Maximum atomic spin moment, substitution energy and gap between filled and empty levels for a set of point defects in crystals that contain hydrogen

The table below lists the maximum atomic spin moment, substitution energy and gap between filled and empty levels of 8 point defects in crystals that contain hydrogen, all calculated with PBEsol in the unnamed code.

| crystal | crystal structure | defect | max. spin moment of an atom (μB) | substitution energy (eV) | gap between filled and empty levels (eV) |
|---|---|---|---|---|---|
| ZnH2O2 | – | Ni-doped, sheet, cell of 45 atoms | 1.564 | 1.6 | 1.166 |
| AlHO2 | Pa-3 | F-doped, cell of 32 atoms | 0.118 | 3.5 | 0.000 |
| Li4HN | I4_1/a | C-doped, cell of 24 atoms | 0.455 | 3.9 | 0.000 |
| MnNiHO3 | Cmc2_1 | Al-doped, cell of 24 atoms | 3.200 | −3.1 | 0.751 |
| Zn2PHO5 | P-1 | Cu-doped, cell of 36 atoms | 0.631 | 2.3 | 0.725 |
| MnHO2 | P2_1/c | N-doped, cell of 32 atoms | 3.035 | 2.7 | 0.092 |
| PH4F | P6_3mc | O-doped, cell of 36 atoms | 0.095 | 2.0 | 1.524 |
| LiHS | Ama2 | Pb-doped, cell of 48 atoms | 0.179 | 3.5 | 0.422 |

The substitution energy spans from −3.1 eV for Al-doped MnNiHO3 up to 3.9 eV for C-doped Li4HN. Crystals with a larger gap between filled and empty levels tend to have a lower substitution energy, though the trend is not strict. One pair that goes against the trend is O-doped PH4F and Al-doped MnNiHO3. The gap between filled and empty levels is 1.524 eV for O-doped PH4F and 0.751 eV for Al-doped MnNiHO3, while the substitution energy is 2.0 eV and −3.1 eV, so the substitution energy of O-doped PH4F is higher despite its larger gap between filled and empty levels.

All defects here are neutral, with energies given for atoms exchanged with the pure elements.